**Computed minimum direct gap, density and volume per atom in crystals of two elements**

In this table you will find 12 crystals of two elements. I computed their minimum direct gap, density and volume per atom with optB88-vdW, running SIESTA 5.4.2.

| crystal | minimum direct gap (eV) | density (g/cm³) | volume per atom (Å³) |
|---|---|---|---|
| SiO2 (P4_2/mnm) | 4.909 | 4.1 | 8.111 |
| Si3Ge (P2_1/m) | 0.405 | 3.0 | 21.639 |
| HfO2 (P2_1/c) | 4.006 | 9.9 | 11.711 |
| NaSb (P2_1/c) | 0.550 | 4.0 | 30.036 |
| HgTe (P3_121) | 0.461 | 8.6 | 31.564 |
| SiO2 (P6_222) | 5.845 | 2.4 | 14.007 |
| CuBr (P4/nmm) | 1.142 | 5.4 | 22.224 |
| HfO2 (P2_12_12) | 3.654 | 10.6 | 10.980 |
| BiI (C2/m) | 0.576 | 6.7 | 41.398 |
| Sb2S3 (P-3m1) | 0.379 | 4.4 | 25.760 |
| ZnS (wurtzite) | 2.151 | 3.9 | 20.495 |
| AsF5 (P6_3/mmc) | 3.902 | 3.6 | 13.024 |

Of the crystals in the table, SiO2 (P6_222) has the largest minimum direct gap (5.845 eV) and Sb2S3 the smallest (0.379 eV). Where the volume per atom is larger, the minimum direct gap is mostly smaller. Compare SiO2 (P6_222) and HfO2 (P2_12_12). The volume per atom is 14.007 Å³ for SiO2 (P6_222) and 10.980 Å³ for HfO2 (P2_12_12), the minimum direct gap 5.845 eV and 3.654 eV. Here the crystal with the larger volume per atom has the larger minimum direct gap, contrary to the trend. Likewise, BiI has a larger volume per atom than Si3Ge, at 41.398 Å³ compared with 21.639 Å³, while its minimum direct gap, 0.576 eV, is larger than that of Si3Ge, which is 0.405 eV. Splitting the table into the 4 crystals that contain oxygen and the rest, I find mean values of minimum direct gap of 4.604 eV and 1.196 eV.